To get a feel for how such data can be read, we start from a table of 11 crystals that contain hafnium. Their density and volume per atom were calculated with PBE in CP2K. The values of mean atomic mass are not outcomes of the calculations but follow from the formula of each crystal. A calculation of this kind does not reveal whether each crystal can be made in practice, and some of the crystals here exist only on paper.

| crystal | structure | density (g/cm³) | volume per atom (Å³) | mean atomic mass (u) |
|---|---|---|---|---|
| YHfC4 | Pmmm | 8.443 | 10.3 | 52.57 |
| ZrHfNbGeO8 | P222 | 7.173 | 10.9 | 46.94 |
| HfTi2C3 | P-3m1 | 7.879 | 10.9 | 51.71 |
| Hf2TaC2N | P3m1 | 13.544 | 11.8 | 95.99 |
| ZrHfTiGeO8 | P2 | 5.572 | 12.9 | 43.18 |
| HfGeO3 | cubic perovskite | 7.320 | 13.6 | 59.82 |
| BaHfMoO6 | F-43m | 6.414 | 14.6 | 56.42 |
| HfNiIr2Si4 | Pm | 10.338 | 14.7 | 91.75 |
| ZrHf3Si2N2 | Pm | 9.803 | 15.1 | 88.86 |
| HfTiCu2Ge2 | Cmmm | 8.779 | 15.7 | 83.12 |
| HfRh3Ir3As4 | Amm2 | 12.960 | 15.9 | 123.96 |

There is a clear trend between the volume per atom and the mean atomic mass. On the whole, the crystals with a larger volume per atom also show a higher mean atomic mass. Not every pair follows the trend, however. ZrHfTiGeO8 has a larger volume per atom than YHfC4, with 12.9 Å³ compared with 10.3 Å³, but its mean atomic mass of 43.18 u is lower than the 52.57 u of YHfC4.

A similar volume per atom does not guarantee a similar mean atomic mass, as HfTiCu2Ge2 and HfRh3Ir3As4 show. With 15.7 Å³ and 15.9 Å³, their volume per atom hardly differs, but the mean atomic mass is 83.12 u and 123.96 u respectively. It can also help to split the table into groups. The 3 crystals that contain carbon have a mean volume per atom of 11.0 Å³, while the rest have a mean of 14.2 Å³.